### Calculated outward shift of the neighbours and defect formation energy of point defects in crystals that contain indium

This entry covers 6 point defects in crystals that contain indium. Their outward shift of the neighbours and defect formation energy were calculated with PET-OMAD-S, using UPET.

```
crystal   crystal structure                               defect  mean outward shift of neighbours (Å)  defect formation energy (eV)
In4P3N                P-43m          P vacancy, cell of 31 atoms                                 -0.25                           1.7
AlInSbAs               Pmm2  In-on-Sb antisite, cell of 32 atoms                                 -0.03                           1.5
AgInTe2                 R3m  Ag-on-In antisite, cell of 28 atoms                                 -0.07                           0.7
In3Au2Sn                R3m  Au-on-Sn antisite, cell of 24 atoms                                  0.06                           0.3
GaInAs2                 R3m  In-on-Ga antisite, cell of 28 atoms                                  0.14                           0.1
Li2InAg               F-43m  In-on-Ag antisite, cell of 32 atoms                                  0.08                          -0.2
```

In this table, the defect formation energy tends to be lower where the outward shift of the neighbours is larger. The In-on-Sb antisite in AlInSbAs and the Ag-on-In antisite in AgInTe2 do not fit the tendency. The outward shift of the neighbours is -0.03 Å for the In-on-Sb antisite in AlInSbAs and -0.07 Å for the Ag-on-In antisite in AgInTe2. The defect formation energy is 1.5 eV for the In-on-Sb antisite in AlInSbAs and 0.7 eV for the Ag-on-In antisite in AgInTe2, so the defect formation energy of the In-on-Sb antisite in AlInSbAs is higher. The outward shift of the neighbours is largest for the In-on-Ga antisite in GaInAs2, with 0.14 Å. It is smallest for the P vacancy in In4P3N, with -0.25 Å. Each defect is neutral. The pure elements serve as the source and sink of atoms in the energies.